Crystals of three elements: mean nearest-neighbour distance and degree of spin polarisation near the Fermi level

The table lists mean nearest-neighbour distance and degree of spin polarisation near the Fermi level for 6 crystals of three elements, calculated with PBEsol in VASP.

| crystal | structure | mean nearest-neighbour distance (Å) | degree of spin polarisation (%) |
|---|---|---|---|
| FeRuO3 | R3c | 1.944 | 3.10 |
| Fe2TeSe | Pmmn | 2.478 | 22.54 |
| LaSmCl6 | P-6 | 2.875 | 99.92 |
| GdYSi4 | I-4m2 | 2.565 | 13.20 |
| Cr3PtN | Pm-3m | 2.054 | 5.59 |
| K4CuP2 | R-3m | 2.804 | 47.13 |

The mean nearest-neighbour distance and the degree of spin polarisation near the Fermi level tend to increase together across the table. Compare GdYSi4 with Fe2TeSe: mean nearest-neighbour distance 2.565 Å and 2.478 Å, degree of spin polarisation near the Fermi level 13.20 % and 22.54 %. Here the larger mean nearest-neighbour distance comes with the lower degree of spin polarisation near the Fermi level. Of all entries, LaSmCl6 reaches the largest mean nearest-neighbour distance (2.875 Å), while FeRuO3 has the smallest (1.944 Å).